**Fermi velocity, density of states near the Fermi level and volume per atom of crystals of two elements**

Each row of the table is one of 9 crystals of two elements, and the columns give the Fermi velocity, density of states near the Fermi level and volume per atom. All values come from calculations with LDA, run in Quantum ESPRESSO.

| crystal | mean Fermi velocity (×10⁵ m/s) | DOS within 0.2 eV of the Fermi level (states/eV per atom) | volume per atom (Å³) |
|---|---|---|---|
| LiAl3 (Cu3Au type) | 11.634 | 0.3 | 15.534 |
| Al2Rh (P4/mmm) | 7.393 | 0.4 | 16.204 |
| MnS (rock salt) | 5.649 | 0.8 | 13.793 |
| ZrC (rock salt) | 5.629 | 0.2 | 12.502 |
| ScRu (CsCl type) | 5.545 | 0.8 | 15.397 |
| PtRu3 (P-6m2) | 5.121 | 0.8 | 13.523 |
| CuO (rock salt) | 4.918 | 0.7 | 8.781 |
| ZrH2 (I4/mmm) | 4.573 | 0.2 | 8.774 |
| MnCu2 (P-3m1) | 3.511 | 1.0 | 10.596 |

Al2Rh has the largest volume per atom in this set, 16.204 Å³, while ZrH2 has the smallest, 8.774 Å³. There is a tendency, with some exceptions, for the volume per atom to be larger in crystals where the Fermi velocity is higher. LiAl3 and Al2Rh go against this tendency. The Fermi velocity of LiAl3 (11.634 ×10⁵ m/s) is higher than that of Al2Rh (7.393 ×10⁵ m/s), yet its volume per atom (15.534 Å³) is smaller than the volume per atom of Al2Rh (16.204 Å³).

LDA usually gives volumes slightly smaller than measured, and so densities slightly too high.